**Calculated formation energy and mean nearest-neighbour distance for crystals that contain tin**

The table below lists formation energy and mean nearest-neighbour distance for 10 crystals that contain tin, all calculated with PBEsol in VASP.

```
crystal              formation energy (eV/atom)  mean nearest-neighbour distance (Å)
NbSnC2 (R3m)                              0.548                                2.099
Si5GeSnC5 (Pm)                            0.214                                1.956
Si4Sn (R3m)                               0.114                                2.394
Ag2AuSn3 (Fmm2)                          −0.015                                2.837
SrFeSnBi (I4/mmm)                        −0.154                                2.922
Ge2Sn4Te3Se3 (P2/m)                      −0.282                                2.937
Si3SnS8 (Pmmm)                           −0.311                                2.293
Ca3SnSe (Pm-3m)                          −0.969                                2.920
AgSnBO4 (I-4)                            −1.509                                1.667
BaSn2PbO6 (Fm-3m)                        −1.885                                2.223
```

The formation energy of NbSnC2 is highest in the table at 0.548 eV/atom, while that of BaSn2PbO6 is lowest at −1.885 eV/atom. There is no obvious pattern linking mean nearest-neighbour distance to formation energy among these crystals.

Calculations of this kind don't show whether all of these crystals can be made, and some exist only on paper.